The table below lists the mean nearest-neighbour distance and surface energy of 19 films that contain antimony, all calculated with PET-OMat-S in UPET.

```
crystal             crystal structure    film  mean nearest-neighbour distance (Å)  surface energy (J/m²)
GaSb(100)                       I-4m2  16.6 Å                               2.8758                    0.2
GaInSbAs(11-20)                   R3m   8.6 Å                               2.6025                    0.3
In2BSb2P(11-20)                  P3m1   8.4 Å                               2.4308                    0.3
CdSb4(001)                     P2_1/c  13.6 Å                               2.8661                    0.3
AlGaIn3Sb5(11-20)                 R3m   4.5 Å                               2.7421                    0.3
In2SbP(11-20)                     R3m   8.8 Å                               2.6406                    0.3
InSb(110)                 zinc blende   7.0 Å                               2.8708                    0.4
In3Sb2As(100)                    Imm2   9.2 Å                               2.7356                    0.4
Al2InSb3(100)                   I-4m2   6.7 Å                               2.7316                    0.5
Al5GaSb6(010)                      Cm  13.2 Å                               2.6845                    0.5
Al2Ga2SbAs3(11-20)                R3m  10.4 Å                               2.4959                    0.5
NiCuSb2(10-10)                  P-3m1   3.5 Å                               2.5548                    0.6
GdFe2Sb2(101)                  I4/mmm   3.8 Å                               2.6278                    0.7
La2BiSb(11-20)                   R-3m   4.6 Å                               3.1176                    0.7
ThSbTe(100)                    P4/nmm   6.6 Å                               3.1666                    0.8
B2SbAs(11-20)                     R3m   3.5 Å                               2.0367                    0.9
NiSb(11-20)                 NiAs type   5.9 Å                               2.5378                    1.0
YSb(110)                    rock salt  10.8 Å                               3.0553                    1.0
TaFeSb(110)              half-Heusler   6.2 Å                               2.5154                    1.9
```

Of the crystals in the table, ThSbTe(100) has the largest mean nearest-neighbour distance, at 3.1666 Å, and B2SbAs(11-20) has the smallest mean nearest-neighbour distance, at 2.0367 Å. For these crystals, the surface energy and the mean nearest-neighbour distance seem to vary independently of each other.